# Table of volume per atom and density of states near the Fermi level for crystals of two elements

For 9 crystals of two elements, the volume per atom and density of states near the Fermi level given below were calculated with r2SCAN+SOC using the unnamed code.

| crystal | volume per atom (Å³) | DOS within 0.2 eV of the Fermi level (states/eV per atom) |
|---|---|---|
| AlNi (P2_13) | 12.0 | 0.27 |
| W4C3 (Cmmm) | 11.2 | 0.33 |
| TiAg (P4/nmm) | 17.1 | 0.40 |
| NiCu2 (Cmcm) | 11.1 | 0.45 |
| RuW (Cmmm) | 14.8 | 0.45 |
| Ta3In (P4/mmm) | 18.7 | 0.56 |
| Nb3In (P4/mmm) | 18.8 | 0.60 |
| ZrIr3 (Cu3Au type) | 15.5 | 0.65 |
| Ba3P (P6_3/mcm) | 59.0 | 0.93 |

Of the crystals listed, Ba3P has the highest density of states near the Fermi level (0.93 states/eV per atom) and AlNi the lowest density of states near the Fermi level (0.27 states/eV per atom). The volume per atom broadly follows the density of states near the Fermi level: crystals whose density of states near the Fermi level is higher mostly have a larger volume per atom. The tendency does not hold for NiCu2 and AlNi: the density of states near the Fermi level of NiCu2 is higher (0.45 states/eV per atom against 0.27 states/eV per atom), while its volume per atom is smaller (11.1 Å³ against 12.0 Å³).